## Crystals of space group Pm that contain germanium: calculated formation energy and bulk modulus

Calculations with MACE-MPA-0, run in MACE, gave the formation energy and bulk modulus of 8 crystals of space group Pm that contain germanium, which are listed in the table. These calculations did not show whether all of these crystals can be made, and some of them exist only on paper.

```
crystal       formation energy (eV/atom)  bulk modulus (GPa)
Li4Hg2SiGeO8                     -1.9007               72.08
PdPt3Si3Ge                       -0.6103              169.01
Ni4Ir4Si5Ge3                     -0.4918              167.07
Ni3PtSi2Ge2                      -0.4213              144.73
Co3NiSiGe                        -0.3332              207.12
CoNi2IrGe4                       -0.2939              139.42
Si10GeSn                          0.0526               79.96
Si5Ge2Sn                          0.0600               75.17
```

The formation energy ranged from -1.9007 eV/atom for Li4Hg2SiGeO8 to 0.0600 eV/atom for Si5Ge2Sn, so these two crystals had the lowest and the highest formation energy in the set. The formation energy did not follow the bulk modulus in any clear way across these crystals.